We calculated the maximum gap near the Fermi level and defect formation energy of 17 point defects in crystals that contain nitrogen with PBEsol in Quantum ESPRESSO. The table collects the results.

| crystal | crystal structure | defect | max. gap near the Fermi level (eV) | defect formation energy (eV) |
|---|---|---|---|---|
| Si3N4 | P6_3/m | O interstitial, cell of 29 atoms | 3.486 | 2.1 |
| Si3Ge3N8 | C2 | Ge-on-Si antisite (site 2 of 2), cell of 28 atoms | 2.868 | 2.3 |
| Ba2H3NO6 | P-62m | O vacancy (3-fold site), cell of 23 atoms | 2.611 | 1.5 |
| AlGa2N3 | Imm2 | N vacancy (next to 2 Al and 2 Ga), cell of 29 atoms | 2.363 | 4.7 |
| AlGa5N6 | Cm | Al-on-Ga antisite (site 3 of 5), cell of 24 atoms | 2.333 | -1.7 |
| GaAlN2 | C222 | Al vacancy, −1.5% biaxial strain in the (110) plane, cell of 31 atoms | 2.081 | 9.4 |
| Ga3In2N5 | C2 | N vacancy (site 2 of 3), cell of 29 atoms | 1.712 | 2.4 |
| GaAl3N4 | P3m1 | Ga interstitial, +3% biaxial strain in the (0001) plane, cell of 33 atoms | 1.314 | 8.3 |
| Si2GeN4 | Imma | N vacancy (next to 1 Ge and 3 Si), cell of 27 atoms | 0.997 | 4.3 |
| GaIn3N4 | P3m1 | N vacancy (site 4 of 4), cell of 31 atoms | 0.806 | 1.5 |
| Sc2GaN3 | P-3m1 | Li interstitial, −0.5% biaxial strain in the (0001) plane, cell of 25 atoms | 0.775 | 2.3 |
| YGaN2 | P-4m2 | Y interstitial, cell of 33 atoms | 0.748 | 0.2 |
| SiGeSnN4 | Cc | N vacancy (site 2 of 4), cell of 27 atoms | 0.673 | 2.0 |
| Si2Ge3SnN8 | Pm | N vacancy (site 1 of 8), cell of 27 atoms | 0.660 | 4.0 |
| SrHfN2 | R-3m | Sr interstitial, cell of 29 atoms | 0.615 | 8.0 |
| YSc2In2N5 | Cm | N vacancy (next to 3 In and 3 Sc), cell of 29 atoms | 0.575 | 2.3 |
| Y2Sc3N5 | C2/m | Sc interstitial, cell of 31 atoms | 0.555 | 5.0 |

- The maximum gap near the Fermi level is largest for the O interstitial in Si3N4 (3.486 eV) and smallest for the Sc interstitial in Y2Sc3N5 (0.555 eV).
- In this set, the defect formation energy does not follow the maximum gap near the Fermi level in any clear way.
- Nearly equal maximum gap near the Fermi level does not imply similar defect formation energy: the N vacancy in AlGa2N3 and the Al-on-Ga antisite in AlGa5N6 have 2.363 eV and 2.333 eV, but 4.7 eV and -1.7 eV.
- The mean maximum gap near the Fermi level is 0.626 eV for the 3 crystals that contain yttrium and 1.664 eV for the others.

The defects considered are neutral, and the pure elements serve as the reservoirs for exchanged atoms.